**Calculated volume per atom, maximum atomic spin moment and density for crystals that contain barium**

The table below lists the volume per atom, maximum atomic spin moment and density of 6 crystals that contain barium, which I calculated with PBEsol in VASP 6.6.1.

| crystal | structure | volume per atom (Å³) | max. spin moment of an atom (μB) | density (g/cm³) |
|---|---|---|---|---|
| BaRu2Sb2S | P4/mmm | 22.235 | 0.59 | 7.655 |
| Ba2SrIrO6 | Fm-3m | 15.449 | 0.00 | 6.992 |
| BaSrLaRuO6 | R3 | 15.005 | 1.96 | 6.208 |
| Ba2CuWO6 | Fm-3m | 13.210 | 0.61 | 7.769 |
| Ba2HfVO6 | P4/mmm | 13.099 | 0.92 | 7.607 |
| BaHfMnWO6 | F-43m | 12.390 | 3.69 | 8.719 |

Of all entries, BaRu2Sb2S shows the largest volume per atom (22.235 Å³), while BaHfMnWO6 shows the smallest volume per atom (12.390 Å³). Volume per atom and maximum atomic spin moment broadly move in opposite directions. Most crystals with a larger volume per atom have a smaller maximum atomic spin moment. Not every crystal fits. Compared with Ba2SrIrO6, BaRu2Sb2S has a larger volume per atom (22.235 Å³ versus 15.449 Å³) but a larger maximum atomic spin moment (0.59 μB versus 0.00 μB).